**Calculated density of states near the Fermi level and work function of films with (001) faces**

Below are 10 films with (001) faces. Their density of states near the Fermi level and work function come from PW91 calculations run in SIESTA 5.4.2. All structures used here come from an earlier relaxation with PBEsol.

| crystal | crystal structure | film | DOS within 0.2 eV of the Fermi level (states/eV per atom) | work function (eV) |
|---|---|---|---|---|
| Co(001) | fcc | 10.4 Å | 1.1 | 4.274 |
| Nb(001) | – | 10 Å, Nb at the surface | 1.0 | 3.164 |
| TaNb2(001) | – | 10 Å, Ta at the surface | 0.9 | 3.248 |
| MoB(001) | Cmcm | 9.2 Å | 0.6 | 4.160 |
| CoNiSi2(001) | P2_1 | 13.3 Å | 0.5 | 4.626 |
| ZrTi4N5(001) | I4/m | 8.6 Å | 0.5 | 2.447 |
| ZrN(001) | rock salt | 9.1 Å | 0.4 | 1.845 |
| MoGe2(001) | Pnma | 12.8 Å | 0.4 | 3.710 |
| Cu3Au2(001) | C2/m | 5.6 Å | 0.4 | 4.466 |
| Ta2NbC3(001) | I4/mmm | 13.4 Å | 0.3 | 3.584 |

The densities of states near the Fermi level do not follow the work functions in any clear way in these data. Of the crystals in the table, CoNiSi2(001) has the largest work function, 4.626 eV, and ZrN(001) the smallest, 1.845 eV.